Lattice parameter a and formation energy across crystals of space group P4/nmm that contain arsenic

Below are the lattice parameter a and formation energy of 11 crystals of space group P4/nmm that contain arsenic, each calculated with PBEsol using Quantum ESPRESSO 7.5.

```
crystal,a (Å),formation energy (eV/atom)
BaCdAsF,4.387,-1.8693
LaFeAsO,3.963,-1.8439
SrPd2As2,4.404,-0.7895
SrPt2As2,4.430,-0.7600
SrNi2As2,4.188,-0.6733
TaSiAs,3.479,-0.5839
LiCoAs,3.690,-0.4901
NaFeAs,3.870,-0.2728
MnCoAs,3.583,-0.2330
MnFeAs,3.657,-0.1887
FeAgAs,3.841,-0.0175
```

- On the whole, a higher formation energy mostly comes with a smaller lattice parameter a here.
- I note an exception in FeAgAs and TaSiAs. The formation energy is -0.0175 eV/atom for FeAgAs and -0.5839 eV/atom for TaSiAs, and the lattice parameter a is 3.841 Å and 3.479 Å, so the lattice parameter a of FeAgAs is larger.
- The crystals that contain strontium, 3 in number, average 4.341 Å in lattice parameter a, while the rest average 3.809 Å.